# Computed values of density and volume per atom for crystals of two elements

I used VASP 6.6.1 with r2SCAN to calculate the density and volume per atom of 11 crystals of two elements. The table collects the results. No calculation was needed for the mean atomic mass, since the formula fixes it.

| crystal | structure | density (g/cm³) | mean atomic mass (u) | volume per atom (Å³) |
|---|---|---|---|---|
| MnB2 | R-3m | 5.64 | 26 | 7.510 |
| NbO2 | Pa-3 | 6.43 | 42 | 10.755 |
| Zn3Al | Cu3Au type | 6.22 | 56 | 14.890 |
| AgO | P2_1/c | 7.62 | 62 | 13.505 |
| CsK3 | Fm-3m | 1.21 | 63 | 86.200 |
| Na3Au | Fm-3m | 4.64 | 66 | 23.767 |
| Nb3Ni4 | I4/mmm | 8.84 | 73 | 13.772 |
| SiSn | R3m | 4.50 | 73 | 27.097 |
| MoAs | NiAs type | 8.75 | 85 | 16.209 |
| SnSe2 | Pbcn | 5.14 | 92 | 29.793 |
| Ta2Se5 | C2/m | 5.22 | 108 | 34.413 |

In most pairs of crystals, the one with the larger volume per atom has the lower density. I note MoAs and MnB2 as one departure from the rule. The volume per atom of MoAs (16.209 Å³) is larger than that of MnB2 (7.510 Å³), and still its density, 8.75 g/cm³, is higher than 5.64 g/cm³. The higher density of MoAs comes from the heavier atoms: a mean atomic mass of 85 u for MoAs against 26 u for MnB2. This more than makes up for the larger volume per atom of MoAs. No crystal here has a density above that of Nb3Ni4 (8.84 g/cm³) or below that of CsK3 (1.21 g/cm³).